# Phosphorus-doped crystals: distance to the site's neighbours, maximum atomic spin moment, gap between filled and empty levels and change in volume per atom

The following values of distance to the site's neighbours, maximum atomic spin moment, gap between filled and empty levels and change in volume per atom were obtained by calculation for 8 phosphorus-doped crystals. All calculations used PBEsol as implemented in VASP 6.6.1.

```
crystal,crystal structure,defect,mean distance to neighbours (Å),max. spin moment of an atom (μB),gap between filled and empty levels (eV),change in volume (%)
Sr2In2O5,Ima2,"P-doped, cell of 36 atoms",2.484,0.33,0.000,2.661
SnO2,P4_2/mnm,"P-doped, cell of 24 atoms",2.386,0.35,0.000,6.177
BaS,rock salt,"P-doped, cell of 32 atoms",3.218,0.29,0.000,0.399
MnCr2O4,I4_1md,"P-doped, cell of 28 atoms",2.233,4.21,0.034,2.409
Na2MgSe2,Ibam,"P-doped, cell of 30 atoms",2.901,0.29,0.209,-0.327
Zr2HfTiO8,Cmmm,"P-doped, cell of 24 atoms",2.465,0.31,0.319,5.671
CdSO4,Pmn2_1,"P-doped, cell of 24 atoms",2.110,0.38,1.002,7.141
SiO2,C2,"P-doped, cell of 24 atoms",2.227,0.37,1.224,0.210
```

Although P-doped MnCr2O4 and P-doped SiO2 are close in distance to the site's neighbours, at 2.233 Å and 2.227 Å, their maximum atomic spin moment is 4.21 μB and 0.37 μB respectively. The data indicate that a smaller maximum atomic spin moment is usually found alongside a larger distance to the site's neighbours. Compared with P-doped Zr2HfTiO8, P-doped Sr2In2O5 has a larger distance to the site's neighbours, 2.484 Å against 2.465 Å. Its maximum atomic spin moment, however, is larger: 0.33 μB against 0.31 μB.